Using CHGNet 0.3.0 in the chgnet package, I worked out the distance to the site's neighbours and change in volume per atom for 12 point defects in crystals that contain gallium, and these calculated values make up the table below.

```
crystal     crystal structure                      defect  mean distance to neighbours (Å)  change in volume (%)
ScGaIn2O6                  R3  Si-doped, cell of 40 atoms                            1.854                  -0.9
Al5GaAs2P4                 Cm  Ge-doped, cell of 36 atoms                            2.484                   0.7
Ga2InSbAs2               P3m1                      25% Cd                            2.819                   2.5
Ga2In2As3N                 Pm                      25% Sn                            2.325                   3.9
AlGaSbP                  P3m1                    11.1% Cd                            2.706                   0.6
Al7GaN8                    Pm                     6.25% C                            1.933                   1.4
Al2GaB2N5                 R3m  Cd-doped, cell of 40 atoms                            2.115                   3.2
AlGaIn2O6                  R3  Sn-doped, cell of 40 atoms                            2.100                   1.8
GaIn7Sb8                P-4m2                    6.25% Ge                            2.589                  -1.5
AlGa5P6                  P3m1                      20% Sn                            2.604                   4.3
GaIn2As2P                P3m1  Mg-doped, cell of 24 atoms                            2.587                  -0.3
Ga3Sb2As                I-4m2                      20% Se                            2.653                   0.4
```

Looking at the change in volume per atom, the two ends of the range are AlGa5P6 with 20% Sn at 4.3 % and GaIn7Sb8 with 6.25% Ge at -1.5 %. In this table there is no clear relationship between the distance to the site's neighbours and the change in volume per atom. AlGa5P6 with 20% Sn and Mg-doped GaIn2As2P have almost the same distance to the site's neighbours (2.604 Å and 2.587 Å), but their change in volume per atom differs clearly, at 4.3 % and -0.3 %. The 3 crystals that contain nitrogen have a mean change in volume per atom of 2.8 %, whereas the others have a mean of 0.8 %.